**Exercise: comparing ionisation energy, electron affinity and band gap across films that contain phosphorus**

The following table collects the ionisation energy, electron affinity and band gap for 17 films that contain phosphorus. Every entry comes from a calculation with PBE+D3(BJ) in CP2K. All crystal structures were first relaxed with PBEsol, and the calculations were then done on those structures.

| crystal | crystal structure | film | ionisation energy (eV) | electron affinity (eV) | band gap (eV) |
|---|---|---|---|---|---|
| In2SbP(11-20) | R3m | 4.4 Å | 5.057 | 3.57 | 1.49 |
| AlGa4P5(100) | I-4m2 | 3.9 Å | 5.698 | 3.75 | 1.95 |
| Al4SbAsP2(11-20) | R3m | 4.0 Å | 5.711 | 3.76 | 1.95 |
| Ga3In2As4P(100) | I-4m2 | 4.1 Å | 5.101 | 3.83 | 1.27 |
| AlGa4AsP4(100) | Imm2 | 3.9 Å | 5.612 | 3.83 | 1.78 |
| Ga2InAs2P(11-20) | P3m1 | 8.1 Å | 5.039 | 3.91 | 1.13 |
| Al3AsP2(100) | Imm2 | 3.9 Å | 6.115 | 3.91 | 2.20 |
| GaInSbP(11-20) | R3m | 8.4 Å | 4.788 | 3.92 | 0.87 |
| Ga3AsP2(010) | Cm | 11.7 Å | 5.179 | 4.13 | 1.05 |
| GaP(110) | zinc blende | 17.3 Å | 5.297 | 4.25 | 1.05 |
| GaInP2(110) | Pmn2_1 | 3.6 Å | 4.694 | 4.33 | 0.37 |
| AlGaInP3(010) | Imm2 | 9.9 Å | 5.334 | 4.39 | 0.95 |
| Al2InP3(010) | Imm2 | 17.8 Å | 5.578 | 4.55 | 1.03 |
| In2PN(11-20) | P3m1 | 5.7 Å | 5.178 | 4.56 | 0.62 |
| Al3P2N(11-20) | P3m1 | 5.4 Å | 5.503 | 4.77 | 0.73 |
| AlGa2P3(100) | I-4m2 | 5.8 Å | 5.523 | 5.11 | 0.42 |
| BP(110) | zinc blende | 6.4 Å | 5.823 | 5.15 | 0.67 |

If we sort by band gap, Al3AsP2(100) comes out on top with 2.20 eV and GaInP2(110) ends up last with 0.37 eV. Now compare electron affinity with band gap. On the whole, the crystals with a larger electron affinity are the ones whose band gap is smaller. Compare Al3AsP2(100) and In2SbP(11-20). Al3AsP2(100) has the larger electron affinity, 3.91 eV against 3.57 eV. But its band gap, 2.20 eV, is larger than the 1.49 eV of In2SbP(11-20). The electron affinity alone does not settle the band gap. For Al3AsP2(100) and GaInSbP(11-20), the electron affinity is 3.91 eV and 3.92 eV, nearly equal, but the band gap is 2.20 eV and 0.87 eV.